On the volume per atom and Fermi velocity of crystals of three elements

Calculations with PBEsol in the unnamed code yield the volume per atom and Fermi velocity of 8 crystals of three elements, which the table collects.

| crystal | structure | volume per atom (Å³) | mean Fermi velocity (×10⁵ m/s) |
|---|---|---|---|
| Zn2AgAu | Heusler | 15.2 | 14.297 |
| NbAlC | R3m | 12.5 | 5.692 |
| VNiAu | Imm2 | 13.3 | 3.178 |
| TiCo2Cu | P3m1 | 11.9 | 2.490 |
| PtIrSi2 | P4/mmm | 13.6 | 5.707 |
| TiTaAl2 | Pmmm | 16.0 | 4.217 |
| TiZn2Ge | P4/mmm | 14.4 | 6.073 |
| VZnNi | Imm2 | 12.0 | 2.288 |

The largest volume per atom in the table belongs to TiTaAl2, the smallest volume per atom to TiCo2Cu. As a tendency, the Fermi velocity is higher in those crystals whose volume per atom is larger. Compare TiTaAl2 and PtIrSi2: the first has the larger volume per atom, 16.0 Å³ against 13.6 Å³, but its Fermi velocity is lower, 4.217 ×10⁵ m/s against 5.707 ×10⁵ m/s.